**Tabulated densities of states near the Fermi level of crystals of space group P4/mmm that contain platinum**

The following table contains calculated values of the densities of states near the Fermi level for 13 crystals of space group P4/mmm that contain platinum. The calculations were performed in FLEUR MaX-R8.1 with PBE. The values of mean atomic mass were taken from the formulas and are not outputs of the calculations.

| crystal | DOS within 0.2 eV of the Fermi level (states/eV per atom) | mean atomic mass (u) |
|---|---|---|
| HgPt | 0.280 | 198 |
| Fe3Co2Pt | 0.712 | 80 |
| TlPt5As | 0.195 | 179 |
| TiNbAl2Pt4 | 0.849 | 122 |
| Ga4AgPt | 0.379 | 97 |
| ZnPt | 0.228 | 130 |
| Al2PtIr | 0.238 | 110 |
| ZnPt6Sn | 0.724 | 169 |
| FePtIr6 | 1.229 | 176 |
| Mn2FePt | 0.900 | 90 |
| Al2CuPt | 0.298 | 78 |
| Co2PdPt | 1.196 | 105 |
| Al5Pt | 0.383 | 55 |

The highest density of states near the Fermi level in the table belongs to FePtIr6 (1.229 states/eV per atom). The lowest belongs to TlPt5As (0.195 states/eV per atom). The values of mean atomic mass do not follow those of density of states near the Fermi level in any recognizable pattern here. Averaged over the 3 crystals that contain iron, the density of states near the Fermi level is 0.947 states/eV per atom. For the others, the average is 0.477 states/eV per atom. Despite closely similar values of density of states near the Fermi level (0.712 states/eV per atom for Fe3Co2Pt, 0.724 states/eV per atom for ZnPt6Sn), the mean atomic mass is 80 u for Fe3Co2Pt and 169 u for ZnPt6Sn.